Computed values of mean nearest-neighbour distance, Drude plasma energy and formation energy for crystals that contain titanium

GPAW calculations at the PBE level were carried out for 9 crystals that contain titanium, and the resulting mean nearest-neighbour distance, Drude plasma energy and formation energy are tabulated below. The column of mean atomic masses is taken from the formulas and does not stem from the calculations.

| crystal | structure | mean atomic mass (u) | mean nearest-neighbour distance (Å) | Drude plasma energy (eV) | formation energy (eV/atom) |
|---|---|---|---|---|---|
| TiAlWMo | F-43m | 88.7 | 2.7341 | 3.54 | -0.1179 |
| TiAl2W | P4/mmm | 71.4 | 2.7634 | 4.89 | -0.1403 |
| TiCu | P4/nmm | 55.7 | 2.6088 | 4.27 | -0.1434 |
| TiTaGe2 | R-3m | 93.5 | 2.6009 | 4.12 | -0.2097 |
| TiAl2Ag | P-6m2 | 52.4 | 2.8101 | 3.71 | -0.2207 |
| TiTaSi2 | R-3m | 71.2 | 2.5519 | 4.36 | -0.2695 |
| TiNbAl2 | P4/mmm | 48.7 | 2.8355 | 4.93 | -0.3529 |
| TiTaC2 | R-3m | 63.2 | 2.2007 | 6.09 | -0.8243 |
| HfTiC2 | P4/mmm | 62.6 | 2.2536 | 3.48 | -0.8657 |

The Drude plasma energy ranges from 3.48 eV for HfTiC2 to 6.09 eV for TiTaC2. No clear relation between the Drude plasma energy and the mean atomic mass is apparent in this table. In the series TiTaC2 6.09 eV, TiTaSi2 4.36 eV, TiTaGe2 4.12 eV, a single element is replaced by the next one down its group, and the Drude plasma energy falls at each step. The mean atomic mass is 88.7 u for TiAlWMo and 62.6 u for HfTiC2, a clear difference, even though the Drude plasma energy is almost the same (3.54 eV and 3.48 eV). The mean Drude plasma energy amounts to 4.86 eV among the 3 crystals that contain tantalum and to 4.14 eV among the rest.